# Results for crystals that contain sulfur: volume per atom, effective hole mass and maximum zone-centre phonon frequency without LO shift

This table holds calculated values of the volume per atom, effective hole mass and maximum zone-centre phonon frequency without LO shift for 19 crystals that contain sulfur, obtained with PBE in GPAW. Unlike the other values, the mean atomic mass follows from the formula and requires no calculation.

```
crystal,volume per atom (Å³),hole mass (mₑ),"max. phonon at Γ, no LO shift (cm⁻¹)",mean atomic mass (u)
RbYS2 (R-3m),27.62,0.583,262,60
TlBiSeS (C2/m),29.12,0.199,217,131
Pb3TeSeS (Imm2),30.72,0.130,167,143
MgCdSeS (Pmm2),26.23,0.414,319,62
AgSbS2 (R3m),24.08,0.643,303,73
CdS (wurtzite),25.93,0.336,282,72
NaScTeS (R3m),24.46,0.339,286,57
ZnCdHgS3 (P3m1),24.28,0.208,307,79
CdZnS2 (P3m1),22.94,0.395,310,60
ZrSO (half-Heusler),16.02,0.563,361,46
Zn2CdHgS4 (P3m1),23.20,0.323,320,72
CdS (zinc blende),25.88,0.288,217,72
KLuS2 (R-3m),25.09,0.510,274,70
ZnPb2S3 (P3m1),29.40,0.710,284,96
Rb2K2Se3S3 (Cm),32.28,2.368,431,58
CdSnSeS (Pmm2),31.91,0.710,213,86
Rb2Na2Se3S3 (Cm),29.40,1.826,417,55
NaLiS2 (P6_3/mmc),19.89,0.762,471,24
ZnBeS2 (P3m1),17.31,0.563,552,35
```

The maximum zone-centre phonon frequency without LO shift ranges from 167 cm⁻¹ for Pb3TeSeS to 552 cm⁻¹ for ZnBeS2. In most cases, a crystal with a higher mean atomic mass has a lower maximum zone-centre phonon frequency without LO shift. Compared with RbYS2, ZnCdHgS3 has a higher mean atomic mass, 79 u against 60 u, but a maximum zone-centre phonon frequency without LO shift that is higher, 307 cm⁻¹ against 262 cm⁻¹. For the crystals that contain sodium, 3 in number, the mean maximum zone-centre phonon frequency without LO shift is 391 cm⁻¹, while the remaining crystals average 301 cm⁻¹.